**Distance to the site's neighbours and change in volume per atom of point defects in crystals that contain silver**

Using LAMMPS 22 Jul 2025 with EAM, we computed the distance to the site's neighbours and change in volume per atom of 10 point defects in crystals that contain silver. The table gives the values.

```
crystal  crystal structure                                           defect  mean distance to neighbours (Å)  change in volume (%)
Ag                     fcc                                         12.5% Pt                            2.854                -3.840
Al4Ag                P-6m2                                         16.7% Pb                            3.145                 4.093
Cu3Ag               P4/mmm  4.17% Au, −2% biaxial strain in the (001) plane                            2.698                 1.055
Al6Ag                 C2/m                                         4.17% Pb                            3.030                 4.288
Co2Ag            CdI2 type                                         12.5% Au                            2.693                 3.057
Al5Ag                 C2/m                       Pd-doped, cell of 36 atoms                            2.845                -0.378
Co2CuAg              P-6m2                                           25% Au                            2.709                 5.563
CoCu2Ag               P3m1                                         11.1% Fe                            2.654                 0.168
Ag3Au                P-6m2                                         11.1% Pt                            2.850                -0.561
TiAg                P4/nmm                       Cu-doped, cell of 32 atoms                            2.886                -0.841
```

No clear trend linked the change in volume per atom to the distance to the site's neighbours in this set of crystals. Taking only the 3 crystals that contain aluminium gave a mean distance to the site's neighbours of 3.007 Å. The other crystals averaged 2.763 Å.